## Band gaps in a set of crystals of space group R3

Below are the band gaps of 15 crystals of space group R3. We calculated them with LDA, using GPAW. Before these calculations, each crystal structure had been relaxed with PBE. The mean atomic mass is not a calculated result. It follows directly from the formula.

| crystal | band gap (eV) | mean atomic mass (u) |
|---|---|---|
| Mg2TiSiO6 | 3.3 | 22.06 |
| Sc3AlO6 | 4.2 | 25.78 |
| Sc3GaO6 | 4.1 | 30.06 |
| Al4GaInN6 | 2.5 | 31.38 |
| Si7Ge | 0.0 | 33.65 |
| Sc3InO6 | 3.7 | 34.57 |
| ScGa2InO6 | 2.5 | 39.52 |
| CdCuGe2O6 | 0.0 | 41.72 |
| Ni4Si3Ge | 0.0 | 48.96 |
| LaScAlBiO6 | 2.4 | 51.58 |
| Na2Ta2S3O3 | 1.1 | 55.21 |
| GaIn2BiO6 | 1.5 | 60.43 |
| Co3PtSi4 | 0.0 | 60.53 |
| LaTiBi2O6 | 0.0 | 70.07 |
| Ru4Si3Ge | 0.2 | 70.15 |

Here mean atomic mass and band gap mostly move in opposite directions. A higher mean atomic mass usually comes with a smaller band gap. LaScAlBiO6 and Si7Ge break the pattern. With 51.58 u against 33.65 u, LaScAlBiO6 has the higher mean atomic mass. Its band gap of 2.4 eV is larger than the 0.0 eV of Si7Ge. Down one group of the periodic table the band gap falls step by step: Sc3AlO6 4.2 eV, Sc3GaO6 4.1 eV, Sc3InO6 3.7 eV.

Whether each crystal can be made is not shown by these calculations. Some exist only on paper.